### Table of mean nearest-neighbour distance, work function and surface energy for films that contain zirconium

This table holds calculated mean nearest-neighbour distance, work function and surface energy for 7 films that contain zirconium. The method is PBE, the program VASP.

```
crystal	crystal structure	film	mean nearest-neighbour distance (Å)	work function (eV)	surface energy (J/m²)
Zr2Au(100)	I4/mmm	8.3 Å	2.940	3.447	1.74
ZrHfCo4Si4(010)	C2/m	3.7 Å	2.318	4.664	2.33
Zr2HfN3(110)	I4/mmm	4.6 Å	2.215	2.570	1.43
ZrHf4N5(010)	Immm	6.8 Å	2.206	2.275	1.44
ZrHfNbN3(010)	Imm2	9.0 Å	2.201	2.456	1.42
ZrN(110)	rock salt	6.5 Å	2.180	2.986	2.62
ZrTi5N6(100)	C2/m	13.0 Å	2.096	3.010	1.49
```

The surface energy ranges from 1.42 J/m² for ZrHfNbN3(010) to 2.62 J/m² for ZrN(110). Crystals with a larger work function mostly have a higher surface energy as well. Exceptions exist. For Zr2Au(100), the work function is 3.447 eV and the surface energy 1.74 J/m², for ZrN(110) they are 2.986 eV and 2.62 J/m², so the work function of Zr2Au(100) is larger while its surface energy is lower. ZrN(110) and ZrTi5N6(100) have nearly the same work function, 2.986 eV and 3.010 eV, but clearly different surface energies, 2.62 J/m² and 1.49 J/m².